Distance to the site's neighbours, change in volume per atom and density of states near the Fermi level across a set of antimony-doped crystals

The table below gives the distance to the site's neighbours, change in volume per atom and density of states near the Fermi level of 15 antimony-doped crystals, calculated with PBEsol in the unnamed plane-wave code.

| crystal | crystal structure | defect | mean distance to neighbours (Å) | change in volume (%) | DOS within 0.4 eV of the Fermi level (states/eV per atom) |
|---|---|---|---|---|---|
| NiSi | P2_13 | Sb-doped, cell of 32 atoms | 2.5712 | 3.4 | 0.394 |
| Ti3GeC2 | P6_3/mmc | Sb-doped, cell of 48 atoms | 2.9329 | 1.0 | 0.314 |
| Nb3S4 | P6_3/m | Sb-doped, cell of 28 atoms | 2.8187 | 4.0 | 0.354 |
| CdSe | rock salt | Sb-doped, cell of 54 atoms | 2.9209 | 0.7 | 0.226 |
| Ga2AsN | R3m | Sb-doped, cell of 28 atoms | 2.5139 | 2.1 | 0.173 |
| NbS | NiAs type | Sb-doped, cell of 48 atoms | 2.6364 | 1.7 | 0.616 |
| Si5Sn2 | R3m | Sb-doped, cell of 42 atoms | 2.5858 | -0.2 | 0.168 |
| Zr5Ge3 | P6_3/mcm | Sb-doped, cell of 32 atoms | 2.9915 | 1.1 | 0.565 |
| ScInSe2 | R3m | Sb-doped, cell of 52 atoms | 2.9561 | 0.4 | 0.119 |
| NiAs | Cmc2_1 | Sb-doped, cell of 36 atoms | 2.5588 | 1.1 | 0.536 |
| Ti | hcp | Sb-doped, cell of 36 atoms | 2.8913 | 0.5 | 1.280 |
| PtSe | P4_2/mmc | Sb-doped, cell of 32 atoms | 2.5276 | 1.1 | 0.413 |
| ThNi2Ge2 | I4/mmm | Sb-doped, +0.75% biaxial strain in the (001) plane, cell of 25 atoms | 2.5848 | 1.3 | 0.573 |
| Hf2Ge | I4/mcm | Sb-doped, cell of 24 atoms | 2.8441 | 1.7 | 0.429 |
| V3Ge | Pm-3n | Sb-doped, cell of 32 atoms | 2.7093 | 1.4 | 1.231 |

Sorting the table by change in volume per atom does not put the density of states near the Fermi level in any recognisable order.